Crystals of space group P-4m2, elastic constant C33, elastic constant C13, volume per atom and longitudinal speed of sound from calculation

Listed are 8 crystals of space group P-4m2 with their elastic constant C33, elastic constant C13, volume per atom and longitudinal speed of sound, as calculated with SevenNet-l3i5 in SevenNet.

| crystal | C33 (GPa) | C13 (GPa) | volume per atom (Å³) | longitudinal speed of sound (km/s) |
|---|---|---|---|---|
| Y2O3 | 203.0 | 59.14 | 16.052 | 6.029 |
| Si3Ge | 131.8 | 61.81 | 21.189 | 6.857 |
| In2AsN | 97.8 | 65.30 | 21.535 | 4.072 |
| Al2SbP | 91.3 | 47.48 | 25.395 | 5.478 |
| Ge3Sn | 76.7 | 43.94 | 26.331 | 3.896 |
| SiGe2Pb | 87.2 | 52.95 | 27.029 | 3.941 |
| LiInSe2 | 42.0 | 23.00 | 27.086 | 3.411 |
| GaInBi2 | 47.4 | 32.40 | 36.544 | 2.730 |

The highest elastic constant C33, 203.0 GPa, belongs to Y2O3, the lowest, 42.0 GPa, to LiInSe2. A larger volume per atom tends to go with a lower elastic constant C33. Although the volume per atom of SiGe2Pb is larger than that of Ge3Sn (27.029 Å³ against 26.331 Å³), its elastic constant C33 is higher (87.2 GPa against 76.7 GPa). The elastic constant C33 averages 62.4 GPa among the 3 crystals that contain indium and 118.0 GPa among the rest.